The numbers in this table are calculated, not measured: maximum atomic spin moment, density of states near the Fermi level and degree of spin polarisation near the Fermi level for 14 crystals that contain iron, from PBEsol runs in GPAW 26.7.0.

```json
[
  {"crystal": "FeCo2Pd2 (C2/m)", "max. spin moment of an atom (μB)": 2.8, "DOS within 0.2 eV of the Fermi level (states/eV per atom)": 0.95, "degree of spin polarisation (%)": 70.37},
  {"crystal": "Fe2Co3Ni3 (Pmmm)", "max. spin moment of an atom (μB)": 2.6, "DOS within 0.2 eV of the Fermi level (states/eV per atom)": 0.84, "degree of spin polarisation (%)": 55.29},
  {"crystal": "MnFeCo3Ni3 (P-4m2)", "max. spin moment of an atom (μB)": 2.6, "DOS within 0.2 eV of the Fermi level (states/eV per atom)": 1.17, "degree of spin polarisation (%)": 1.15},
  {"crystal": "Mn3Fe2Pt (P-3m1)", "max. spin moment of an atom (μB)": 2.6, "DOS within 0.2 eV of the Fermi level (states/eV per atom)": 0.83, "degree of spin polarisation (%)": 71.90},
  {"crystal": "MnFeSn (P6_3/mmc)", "max. spin moment of an atom (μB)": 2.6, "DOS within 0.2 eV of the Fermi level (states/eV per atom)": 1.17, "degree of spin polarisation (%)": 43.46},
  {"crystal": "Fe6SiSn (R-3m)", "max. spin moment of an atom (μB)": 2.5, "DOS within 0.2 eV of the Fermi level (states/eV per atom)": 0.73, "degree of spin polarisation (%)": 13.08},
  {"crystal": "Fe4Co (I4/m)", "max. spin moment of an atom (μB)": 2.4, "DOS within 0.2 eV of the Fermi level (states/eV per atom)": 0.76, "degree of spin polarisation (%)": 23.40},
  {"crystal": "KFeO2 (Fd-3m)", "max. spin moment of an atom (μB)": 2.4, "DOS within 0.2 eV of the Fermi level (states/eV per atom)": 0.55, "degree of spin polarisation (%)": 48.78},
  {"crystal": "Al2Fe3Mo3 (R-3m)", "max. spin moment of an atom (μB)": 1.9, "DOS within 0.2 eV of the Fermi level (states/eV per atom)": 0.69, "degree of spin polarisation (%)": 7.61},
  {"crystal": "SrFePdGe2 (I-4m2)", "max. spin moment of an atom (μB)": 1.9, "DOS within 0.2 eV of the Fermi level (states/eV per atom)": 0.76, "degree of spin polarisation (%)": 23.09},
  {"crystal": "MnFeMo4B4 (P4/m)", "max. spin moment of an atom (μB)": 1.8, "DOS within 0.2 eV of the Fermi level (states/eV per atom)": 0.48, "degree of spin polarisation (%)": 14.90},
  {"crystal": "KLaHfFeO6 (F-43m)", "max. spin moment of an atom (μB)": 1.7, "DOS within 0.2 eV of the Fermi level (states/eV per atom)": 0.34, "degree of spin polarisation (%)": 100.00},
  {"crystal": "Fe2CoPdB4 (Pm)", "max. spin moment of an atom (μB)": 1.0, "DOS within 0.2 eV of the Fermi level (states/eV per atom)": 0.49, "degree of spin polarisation (%)": 56.92},
  {"crystal": "LiFeSe2 (R-3m)", "max. spin moment of an atom (μB)": 0.9, "DOS within 0.2 eV of the Fermi level (states/eV per atom)": 0.94, "degree of spin polarisation (%)": 97.31}
]
```

A close match in density of states near the Fermi level doesn't mean a close maximum atomic spin moment. Compare FeCo2Pd2 (0.95 states/eV per atom, 2.8 μB) with LiFeSe2 (0.94 states/eV per atom, 0.9 μB). In most cases the crystal with the higher density of states near the Fermi level also has the larger maximum atomic spin moment. LiFeSe2 and KFeO2 don't fit this. The density of states near the Fermi level of LiFeSe2 is higher (0.94 states/eV per atom vs. 0.55 states/eV per atom), but its maximum atomic spin moment of 0.9 μB is smaller than the 2.4 μB of KFeO2.